**Computed electron affinity, minimum direct gap and ionisation energy for sheets that contain sulfur**

The electron affinity, minimum direct gap and ionisation energy shown here for 10 sheets that contain sulfur were not measured but calculated, with PBEsol as implemented in CP2K 2026.2. The crystal structures had been relaxed beforehand with PBE+D3(BJ).

```
crystal	form	electron affinity (eV)	minimum direct gap (eV)	ionisation energy (eV)
W2MoS6	single layer	3.85	1.88	5.7
WMo2S6	single layer	4.11	1.84	5.9
MoS2	single layer	4.18	1.81	6.0
HfS2	5 layers	5.39	1.80	6.4
PtSnS4	single layer	4.99	1.76	6.2
HfSeS	4 layers	5.28	1.53	5.9
PtS2	4 layers	4.75	0.98	5.1
ZrHfS4	2 layers	5.61	0.98	6.6
HfSnS4	2 layers	6.43	0.82	6.6
Hf2TiS6	single layer	5.75	0.55	6.3
```

- Crystals with a larger electron affinity generally had a smaller minimum direct gap.
- This did not hold for HfS2 and PtS2. The electron affinity of HfS2, 5.39 eV, exceeded that of PtS2, 4.75 eV, but the minimum direct gap of HfS2 was larger, at 1.80 eV against 0.98 eV.
- A mean minimum direct gap of 1.84 eV was found for the 3 crystals that contain molybdenum, and one of 1.20 eV for the rest.